The following table gives the change in volume per atom, substitution energy and distance to the site's neighbours of 10 tin-doped crystals, as calculated in UPET 0.3.1 with PET-OMat-S.

```
crystal,crystal structure,defect,change in volume (%),substitution energy (eV),mean distance to neighbours (Å)
Sr3SiO,Pnma,"Sn-doped, cell of 40 atoms",0.932,-0.8,3.48
Au4PbBi,I-4m2,"Sn-doped, −0.8% biaxial strain in the (001) plane, cell of 24 atoms",-0.411,0.1,3.38
In2SbAs,P3m1,"Sn-doped, cell of 36 atoms",0.008,0.7,2.82
Zr5Ge3,P6_3/mcm,"Sn-doped, cell of 32 atoms",1.252,0.8,3.03
Al5Cu3Ru2,P4/mmm,"Sn-doped, cell of 40 atoms",1.318,1.3,2.83
AlGaPN,P3m1,"Sn-doped, cell of 36 atoms",1.678,1.6,2.17
AlGaInP3,Imm2,"Sn-doped, cell of 30 atoms",2.603,2.2,2.67
LiPF6,R-3,"Sn-doped, +3% biaxial strain in the (0001) plane, cell of 32 atoms",5.344,3.6,1.99
Ba2ZrTiO6,P4mm,"Sn-doped, cell of 40 atoms",0.587,4.5,2.08
HfTiN2,Pmmn,"Sn-doped, cell of 32 atoms",1.865,6.3,2.20
```

At the upper end of the substitution energy values is Sn-doped HfTiN2, with 6.3 eV. At the lower end is Sn-doped Sr3SiO, with −0.8 eV. In most cases, a higher substitution energy goes together with a smaller distance to the site's neighbours. Compare Sn-doped HfTiN2 and Sn-doped LiPF6: the substitution energy is higher for Sn-doped HfTiN2 (6.3 eV as opposed to 3.6 eV), yet the distance to the site's neighbours of Sn-doped HfTiN2 is larger, at 2.20 Å against 1.99 Å.